Results for crystals of space group P6_3/mmc: elastic constant C12, Young's modulus and elastic constant C13

The following table gives calculated values for 11 crystals of space group P6_3/mmc: the elastic constant C12, Young's modulus and elastic constant C13, obtained with PET-OMat-S in UPET 0.3.1. Unlike the other columns, the mean atomic mass comes from the formula alone and was not calculated.

```
crystal  mean atomic mass (u)  C12 (GPa)  Young's modulus (GPa)  C13 (GPa)
VHI                      59.6         56                  25.80        2.7
CaMg2                    29.6         23                  35.56       16.9
Y                        88.9         22                  50.53       19.2
AlInTe3                 104.9         45                  17.55       26.9
Ti3TaC2                  58.1        157                 154.68       92.4
YNbN2                    52.5        113                 369.85      117.4
Nb2AlC                   56.2         73                 245.86      122.8
Co2Mo                    71.3        118                 275.28      123.3
VWN2                     65.7        212                 613.71      183.1
TaN                      97.5        204                 518.26      190.9
CrMoN2                   44.0        225                 480.80      198.9
```

Crystals with a higher Young's modulus tend to have a higher elastic constant C13 as well, though not without exception. The trend does not hold for CaMg2 and AlInTe3. Although CaMg2 has the higher Young's modulus, 35.56 GPa compared with 17.55 GPa, its elastic constant C13 of 16.9 GPa is lower than that of AlInTe3, 26.9 GPa.

Among the crystals, 4 contain nitrogen. Their mean elastic constant C13 is 172.6 GPa, while the other crystals have a mean of 57.7 GPa. With 198.9 GPa, the elastic constant C13 of CrMoN2 is the highest in the table. The elastic constant C13 of VHI, 2.7 GPa, is the lowest.